### Computed effective electron mass, band gap and mean nearest-neighbour distance of selected crystals that contain chlorine

The effective electron mass, band gap and mean nearest-neighbour distance of 11 crystals that contain chlorine were calculated with r2SCAN, using VASP, and are collected in the table. Mean atomic masses were determined from the formulas and are not computed results.

```
crystal      structure  electron mass (mₑ)  band gap (eV)  mean atomic mass (u)  mean nearest-neighbour distance (Å)
NaAgCl2          P-3m1                0.44           2.16                    50                               2.7803
Cs2SnBr3Cl3        R3m                0.49           2.32                    81                               2.8089
LiTlCl3          Fm-3m                0.28           1.06                    64                               2.8889
Tl3BiCl6         Fm-3m                0.69           1.85                   103                               2.9762
CsAg2Br2Cl        Ama2                0.40           2.65                    91                               2.8151
K2BrCl            C2/m                0.42           5.26                    48                               3.1936
Cs2InAgCl6       Fm-3m                0.30           1.56                    70                               2.7925
LiCl          wurtzite                0.53           6.77                    21                               2.3596
Cu4ICl3          P-43m                0.26           1.02                    61                               2.3708
Zn2Ge2N3Cl3         R3                0.25           1.65                    42                               2.0714
Rb2InAgCl6       Fm-3m                0.30           1.52                    61                               2.7715
```

For the majority of entries, a larger effective electron mass is accompanied by a larger band gap. The tendency does not hold for Tl3BiCl6 relative to K2BrCl: with 0.69 mₑ against 0.42 mₑ, Tl3BiCl6 has the larger effective electron mass, but its band gap of 1.85 eV is smaller than that of K2BrCl, 5.26 eV. The effective electron mass of Tl3BiCl6, 0.69 mₑ, is the largest effective electron mass in the set. At the other end lies Zn2Ge2N3Cl3, with 0.25 mₑ.